### Computed outward shift of the neighbours, defect formation energy and maximum shift of a host atom across sulfur vacancies

Below are the outward shift of the neighbours, defect formation energy and maximum shift of a host atom of 6 sulfur vacancies. All values come from LDA calculations run in CP2K.

| crystal | crystal structure | defect | mean outward shift of neighbours (Å) | defect formation energy (eV) | max. shift of a host atom (Å) |
|---|---|---|---|---|---|
| TiS3 | – | S vacancy (3-fold site), sheet, cell of 31 atoms | -1.0 | 0.7 | 1.0 |
| ZnS | R3m | S vacancy (site 3 of 5), cell of 39 atoms | -0.2 | 4.0 | 0.6 |
| GaInS2 | P-6m2 | S vacancy (next to 3 In), cell of 31 atoms | -0.2 | 2.1 | 0.2 |
| Sn4Te2SeS | P2/m | S vacancy, −1.5% biaxial strain in the (001) plane, cell of 31 atoms | -0.1 | 2.3 | 0.1 |
| MoS2 | P6_3/mmc | S vacancy, +0.75% biaxial strain in the (0001) plane, cell of 23 atoms | 0.0 | 2.0 | 0.0 |
| Ti2Se3S | P3m1 | S vacancy, cell of 23 atoms | 0.2 | 3.4 | 0.2 |

- For maximum shift of a host atom, the range runs from 0.0 Å for the S vacancy in MoS2 up to 1.0 Å for the S vacancy in TiS3.
- With some exceptions, the crystals whose outward shift of the neighbours is larger show a smaller maximum shift of a host atom.
- The trend does not hold for the S vacancy in Ti2Se3S and the S vacancy in Sn4Te2SeS. Although the S vacancy in Ti2Se3S has the larger outward shift of the neighbours (0.2 Å against -0.1 Å), its maximum shift of a host atom is larger: 0.2 Å against 0.1 Å.